For 19 crystals that contain iron, the net spin moment per atom and maximum atomic orbital moment were calculated with PBEsol+SOC, using VASP, and are listed in the table. The crystal structures had been relaxed with PBEsol before these calculations. Mean atomic masses are derived from the formulas and are not outputs of the calculations.

\begin{tabular}{lrrrr}
\hline
crystal & structure & net moment per atom (μB) & mean atomic mass (u) & max. orbital moment of an atom (μB) \\
\hline
FePt3 & P4/mmm & 0.0 & 160 & 0.04 \\
AlFe2Sn & Heusler & 0.1 & 64 & 0.01 \\
Fe4Se3S3 & R32 & 0.2 & 56 & 0.03 \\
Al3Fe5 & Cmmm & 0.4 & 45 & 0.04 \\
TaFePb2O6 & I4/m & 0.5 & 75 & 0.02 \\
Fe3Ge2Pb & P6/mmm & 0.6 & 87 & 0.04 \\
Mn2FeC6N6 & P-31m & 0.7 & 21 & 0.00 \\
Fe2Si & P-3m1 & 0.7 & 47 & 0.04 \\
Fe3N & P-6m2 & 0.7 & 45 & 0.06 \\
FeCoPtMo & P4/nmm & 0.9 & 101 & 0.06 \\
YFe2 & cubic Laves & 1.0 & 67 & 0.04 \\
Fe2Ni3Pd3 & Pm & 1.0 & 76 & 0.06 \\
ZnFe2Co4Si & P4/mmm & 1.2 & 55 & 0.05 \\
Fe6SiGeB & P-6 & 1.4 & 50 & 0.05 \\
FeCoNiPt & Pmmm & 1.4 & 92 & 0.08 \\
FeCo2Pt & P4/mmm & 1.6 & 92 & 0.07 \\
FeCo2Pd & P4/mmm & 1.6 & 70 & 0.09 \\
Fe3As & Pm-3n & 1.7 & 61 & 0.05 \\
FeCo3 & Cu3Au type & 1.8 & 58 & 0.07 \\
\hline
\end{tabular}

- The largest net spin moment per atom in the table belongs to FeCo3, at 1.8 μB, and the smallest to FePt3, at 0.0 μB.
- As a rule, the maximum atomic orbital moment is larger where the net spin moment per atom is larger, though the trend is not strict.
- Compare Mn2FeC6N6 with FePt3: the net spin moment per atom is 0.7 μB for Mn2FeC6N6 and 0.0 μB for FePt3, so Mn2FeC6N6 has the larger net spin moment per atom. Its maximum atomic orbital moment, however, is smaller, 0.00 μB against 0.04 μB.
- YFe2 and Fe3N also run against the tendency: YFe2 has the larger net spin moment per atom (1.0 μB against 0.7 μB), yet its maximum atomic orbital moment is smaller (0.04 μB against 0.06 μB).
- The 6 crystals that contain cobalt have a mean net spin moment per atom of 1.4 μB, while the others have a mean of 0.7 μB.